# The band gaps of crystals that contain silver

The values in the table below are the band gaps of 9 crystals that contain silver, calculated with PBE0@PBE using GPAW 26.7.0. Before these calculations, the structures were relaxed with PBEsol. The mean atomic mass is listed only for reference, since it follows from the formula rather than from the calculations.

```
crystal,structure,band gap (eV),mean atomic mass (u)
LiAg3H4F8,R-3m,4.7,30
NaAgCl2,Pmmn,4.5,50
Cs2AgSbF6,Fm-3m,4.5,61
NaAgBr2,R-3m,4.2,73
MgAg6Cl8,Fm-3m,3.4,64
Cs2InAgCl6,Fm-3m,3.0,70
BaAg2S2,P-3m1,2.7,83
Ag3BrCl2,I4/mmm,2.6,79
Ag4IBr3,Pm-3m,2.4,100
```

- The largest band gap belongs to LiAg3H4F8 and the smallest band gap belongs to Ag4IBr3, with values of 4.7 eV and 2.4 eV.
- The mean atomic mass and the band gap broadly run against each other here, so that a higher mean atomic mass usually comes with a smaller band gap.
- An example that does not follow the pattern is NaAgBr2, whose mean atomic mass of 73 u exceeds the 64 u of MgAg6Cl8, while the band gap of NaAgBr2 (4.2 eV) is larger than that of MgAg6Cl8 (3.4 eV).

Keep in mind that these calculations say nothing about whether every one of these crystals can be made, and some are known only on paper.